This table lists mean nearest-neighbour distance and formation energy for 6 crystals that contain nitrogen. All values were calculated with r2SCAN in the unnamed plane-wave code.

```
crystal   structure  mean nearest-neighbour distance (Å)  formation energy (eV/atom)
HfTa2CN2       P3m1                               2.2109                      -1.151
Ti4AlN3    P6_3/mmc                               2.1790                      -1.649
HfV2N3        P-3m1                               2.1114                      -1.335
YNbN2      P6_3/mmc                               2.2796                      -1.659
Ge3N4          P31c                               1.8319                      -0.163
TiMoN         I-4m2                               2.0861                      -0.906
```

The formation energy ranges from -1.659 eV/atom for YNbN2 to -0.163 eV/atom for Ge3N4. Crystals with a larger mean nearest-neighbour distance mostly have a lower formation energy. HfTa2CN2 and Ti4AlN3 are one exception to this. The mean nearest-neighbour distance of HfTa2CN2 is larger (2.2109 Å against 2.1790 Å). Its formation energy is higher (-1.151 eV/atom against -1.649 eV/atom).